Sheets that contain gallium: ionisation energy and electron affinity

All entries are calculated values: the ionisation energy and electron affinity of 10 sheets that contain gallium, computed with PBE0@PBE using GPAW 26.7.0. The crystal structures used here had previously been relaxed with PBE+D3(BJ).

```
crystal                      form  ionisation energy (eV)  electron affinity (eV)
Ga2SeS               single layer                    6.88                   3.121
Ga3TeSe2                 2 layers                    5.90                   3.363
GaS                      4 layers                    6.50                   3.418
GaTe      turned 180°, Te over Ga                    5.51                   3.537
GaTeCl               single layer                    7.36                   3.583
Ga2TeSe                  2 layers                    6.07                   3.700
GaInSeS              single layer                    6.75                   3.846
GaInS2                   4 layers                    6.51                   3.852
GaInSe2                  2 layers                    6.39                   4.047
GaSBr                    2 layers                    7.35                   4.365
```

The electron affinity shows no systematic dependence on the ionisation energy for these crystals. For the crystals that contain sulfur, 5 in number, the ionisation energy averages 6.80 eV. The others average 6.25 eV.